Table of surface energy, mean nearest-neighbour distance, electron affinity and band gap for films with (001) faces

In this exercise we look at 7 films with (001) faces. Their surface energy, mean nearest-neighbour distance, electron affinity and band gap were calculated with HSE06, using VASP 6.6.1, and are listed in the table.

| crystal | crystal structure | film | surface energy (J/m²) | mean nearest-neighbour distance (Å) | electron affinity (eV) | band gap (eV) |
|---|---|---|---|---|---|---|
| SiN2(001) | Pa-3 | 8.9 Å | 2.5 | 1.586 | 1.85 | 4.8 |
| TlCl(001) | rock salt | 9.5 Å | 0.1 | 3.172 | 2.38 | 3.7 |
| AgPbAsS3(001) | P2_1/c | 3.6 Å | 0.2 | 2.389 | 3.29 | 2.4 |
| LiInSi2O6(001) | C2/c | 10.1 Å | 1.3 | 1.679 | 3.71 | 3.5 |
| Ta2ZnO6(001) | P4_2/mnm | 13.7 Å | 2.0 | 1.913 | 4.16 | 4.2 |
| RhSbS(001) | P2_13 | 9.0 Å | 1.1 | 2.385 | 4.55 | 0.6 |
| Ta2O5(001) | C2/c | 8.0 Å | 1.6 | 1.837 | 4.97 | 4.5 |

A larger mean nearest-neighbour distance mostly goes with a lower surface energy in this table. The tendency does not hold for Ta2ZnO6(001) and LiInSi2O6(001): Ta2ZnO6(001) has the larger mean nearest-neighbour distance, 1.913 Å against 1.679 Å, but a higher surface energy, 2.0 J/m² against 1.3 J/m². TlCl(001) has the largest mean nearest-neighbour distance in the table, 3.172 Å, and SiN2(001) the smallest, 1.586 Å.